Below are 12 crystals that contain tellurium. The columns give their effective hole mass and band gap. These values come from LDA calculations in Quantum ESPRESSO 7.5. A separate relaxation with PBEsol gave the crystal structures. The mean atomic mass is not a calculated result. It follows from the formula.

\begin{tabular}{lrrrr}
\hline
crystal & structure & hole mass (mₑ) & band gap (eV) & mean atomic mass (u) \\
\hline
MgZn2Cd3Te6 & P31m & 0.210 & 0.9 & 104.8 \\
KNaTe & P4/nmm & 0.637 & 1.8 & 63.2 \\
Mg2ZnCd3Te6 & P31m & 0.248 & 1.1 & 101.4 \\
Zn3Te2Se & I-4m2 & 0.169 & 0.9 & 88.4 \\
MnCdTe2 & Cm & 0.493 & 0.8 & 105.6 \\
CdTe & zinc blende & 0.110 & 0.5 & 120.0 \\
MgTe & wurtzite & 0.429 & 2.3 & 76.0 \\
ZnCd3Te4 & P-43m & 0.128 & 0.6 & 114.1 \\
Li2AlGaTe4 & I-4 & 0.371 & 1.6 & 77.6 \\
BaTe & rock salt & 0.361 & 1.4 & 132.5 \\
Zn4Te3Se & Pm & 0.193 & 0.7 & 90.4 \\
Pb5Te4S & C2/m & 0.104 & 0.4 & 157.8 \\
\hline
\end{tabular}

- The effective hole mass mostly grows with the band gap. A few crystals may break this pattern.
- Compare Mg2ZnCd3Te6 with MnCdTe2. The band gap is larger for Mg2ZnCd3Te6, at 1.1 eV against 0.8 eV. The effective hole mass of Mg2ZnCd3Te6, 0.248 mₑ, is nevertheless smaller than that of MnCdTe2, 0.493 mₑ.
- Split the table by whether the crystals contain zinc. The 5 that do have a mean effective hole mass of 0.190 mₑ. The rest have 0.358 mₑ.

The band gaps here come from LDA. Such band gaps are usually smaller than measured ones. Some of these crystals exist only on paper. Whether all of them can be made is not shown by such calculations.